# A table of crystals that contain molybdenum with density, volume per atom and formation energy

The density, volume per atom and formation energy below are computed values. We got them with MS-PBEl in VASP, for 11 crystals that contain molybdenum.

\begin{tabular}{lrrr}
\hline
crystal & density (g/cm³) & volume per atom (Å³) & formation energy (eV/atom) \\
\hline
TiMoSiC3 (P3m1) & 4.722 & 12.187 & 0.1732 \\
VMo3 (Fm-3m) & 9.374 & 15.004 & -0.1131 \\
TaMo5 (P4/mmm) & 11.502 & 15.897 & -0.0900 \\
HfTiMo2N2 (Pm) & 9.706 & 12.724 & -0.7859 \\
ZrMoN2 (P-6m2) & 8.140 & 10.974 & -0.7512 \\
NbMo5 (P4/mmm) & 9.954 & 15.921 & -0.0614 \\
Ba2WMoO6 (Fm-3m) & 7.886 & 13.695 & -2.3151 \\
Mo2Si3Ge (Amm2) & 7.005 & 13.781 & -0.3676 \\
V3Mo (Fm-3m) & 7.451 & 13.860 & -0.0745 \\
VMo2N3 (R32) & 8.198 & 9.617 & -0.5045 \\
WMoN2 (P3m1) & 10.908 & 11.715 & 0.0802 \\
\hline
\end{tabular}

Sort by the volume per atom and look at the formation energy. It jumps around. No clear relation.

We cannot tell from these calculations whether each crystal can actually be made. Some exist only on paper.